This table shows the volume per atom, formation energy, band gap and lattice parameter c of 6 crystals of space group P-4m2 that contain tellurium. None of the values is measured: all were calculated in VASP with SCAN.

```
crystal,volume per atom (Å³),formation energy (eV/atom),band gap (eV),c (Å)
K3NaTe2,42.045,-1.12,2.47,7.9586
ZnPbTe2,36.506,-0.25,0.30,7.1961
KNa3Te2,34.994,-1.07,2.54,7.4635
ZnCdTe2,31.405,-0.47,1.16,6.3551
HgZnTe2,31.046,-0.31,0.19,6.3014
MgZnTe2,30.884,-0.71,1.97,6.3226
```

- Of all the crystals listed, ZnPbTe2 has the highest formation energy, at -0.25 eV/atom. The lowest formation energy belongs to K3NaTe2, at -1.12 eV/atom.
- If we compare the formation energy with the band gap, we see a general tendency for a higher formation energy to come with a smaller band gap.
- An exception is ZnPbTe2. Its formation energy (-0.25 eV/atom) is higher than that of HgZnTe2 (-0.31 eV/atom), while its band gap (0.30 eV) is larger than that of HgZnTe2 (0.19 eV).